**The shear modulus, Poisson's ratio and density of crystals that contain lithium**

The table below lists the shear modulus, Poisson's ratio and density of 11 crystals that contain lithium, as calculated with r2SCAN in the unnamed code. The calculations said nothing about whether all of these crystals could be made. Several of them had only been proposed on paper.

| crystal | shear modulus (GPa) | Poisson's ratio | density (g/cm³) |
|---|---|---|---|
| Ba2LiReO6 (Fm-3m) | 48.82 | 0.2792 | 7.0 |
| Li2MgHg (P4/mmm) | 19.34 | 0.2574 | 5.3 |
| Li6AsPO8 (Pm) | 43.29 | 0.2553 | 2.9 |
| BaCaLi2Bi2 (P-3m1) | 25.99 | 0.1828 | 5.7 |
| LiScO2 (P4_12_12) | 20.94 | 0.3657 | 2.7 |
| LiIr2Si (Heusler) | 141.04 | 0.2653 | 14.5 |
| Ba2SrCaLi4Bi4 (C2/m) | 23.75 | 0.1945 | 5.8 |
| BaSrLi2Bi2 (P-3m1) | 24.37 | 0.1824 | 5.8 |
| LiLuRhSb (F-43m) | 56.99 | 0.2798 | 9.7 |
| Li2In4Bi2SeS3 (C2) | 15.75 | 0.3086 | 5.3 |
| LiGaTe2 (I-42d) | 14.54 | 0.2900 | 4.6 |

The density and the shear modulus generally rose together: a higher density mostly went with a higher shear modulus. Compared with Li6AsPO8, Ba2SrCaLi4Bi4 had a higher density, 5.8 g/cm³ against 2.9 g/cm³, and yet a lower shear modulus, 23.75 GPa against 43.29 GPa, contrary to the tendency. A mean density of 4.2 g/cm³ was found for the 3 crystals that contain oxygen, against 7.1 g/cm³ for the rest. The density ranged from 2.7 g/cm³ for LiScO2 to 14.5 g/cm³ for LiIr2Si.